For 14 crystals that contain oxygen we have calculated the maximum atomic spin moments with PBE, using CP2K 2026.2, and the results are collected in the following table. The crystal structures had been relaxed beforehand with another method, PBEsol. The mean atomic mass needs no calculation of this kind, since the formula determines it.

| crystal | structure | mean atomic mass (u) | max. spin moment of an atom (μB) |
|---|---|---|---|
| MnPtO3 | R3c | 59.60 | 4.3 |
| Ta2MnO6 | P4_2/mnm | 56.98 | 4.8 |
| CaRu2PbO6 | R3m | 54.54 | 0.0 |
| BaSr2Ru3O9 | P4/mmm | 50.65 | 0.0 |
| ScFe2BiO6 | R3 | 46.16 | 3.9 |
| ScMn2BiO6 | R3 | 45.98 | 4.2 |
| ZnNiO2 | P-4m2 | 39.02 | 1.3 |
| MnO | Cmc2_1 | 35.47 | 4.7 |
| GaFeO3 | R3c | 34.71 | 4.2 |
| Li2Nb3MnO8 | R3m | 33.97 | 4.3 |
| MnAs2O6 | P-31m | 33.42 | 4.9 |
| TiGaO3 | R3c | 33.12 | 1.1 |
| TiZn3NiSiO8 | R3m | 32.77 | 1.5 |
| TiAlO3 | R3c | 24.57 | 1.1 |

MnAs2O6 and TiGaO3 have nearly the same mean atomic mass, 33.42 u and 33.12 u, but clearly different maximum atomic spin moment: 4.9 μB for MnAs2O6 and 1.1 μB for TiGaO3. For the crystals at hand, the maximum atomic spin moment does not follow the mean atomic mass in any recognisable way. It is useful to split the table. The 6 crystals that contain manganese average 4.5 μB in maximum atomic spin moment, while the others average 1.6 μB.